The rows hold 13 films with (001) faces. Their ionisation energy, band gap and electron affinity are calculated values, obtained with r2SCAN in the unnamed code.

| crystal | crystal structure | film | ionisation energy (eV) | band gap (eV) | electron affinity (eV) |
|---|---|---|---|---|---|
| CdSb(001) | Pbca | 8.7 Å | 4.66 | 0.98 | 3.7 |
| Sr5TeSe4(001) | I4/m | 12.6 Å | 4.74 | 2.61 | 2.1 |
| TiO2(001) | Pnma | 13.5 Å | 6.91 | 3.08 | 3.8 |
| GeO2(001) | rutile | 5.8 Å | 8.51 | 3.09 | 5.4 |
| Si(001) | Cmcm | 12.7 Å, H-capped | 4.52 | 0.77 | 3.8 |
| SiO2(001) | P4_12_12 | 21.1 Å | 8.35 | 4.52 | 3.8 |
| PbS(001) | rock salt | 8.9 Å | 4.61 | 1.29 | 3.3 |
| ZnMoO4(001) | P2/c | 9.7 Å | 8.05 | 3.11 | 4.9 |
| ZrTiO4(001) | P2/c | 12.7 Å | 6.35 | 2.70 | 3.7 |
| YSc2N3(001) | Cmcm | 4.7 Å | 3.20 | 1.05 | 2.1 |
| ZrO2(001) | Pnma | 9.7 Å | 6.39 | 4.49 | 1.9 |
| SrMoO4(001) | I4_1/a | 9.1 Å | 7.44 | 4.14 | 3.3 |
| NbNiO4(001) | P2/c | 5.0 Å | 7.04 | 0.57 | 6.5 |

Crystals with a larger band gap tend to have a higher ionisation energy. Exceptions exist. Take Sr5TeSe4(001): its band gap, 2.61 eV, is larger than that of NbNiO4(001), 0.57 eV. Yet its ionisation energy, 4.74 eV, is lower than that of NbNiO4(001), 7.04 eV.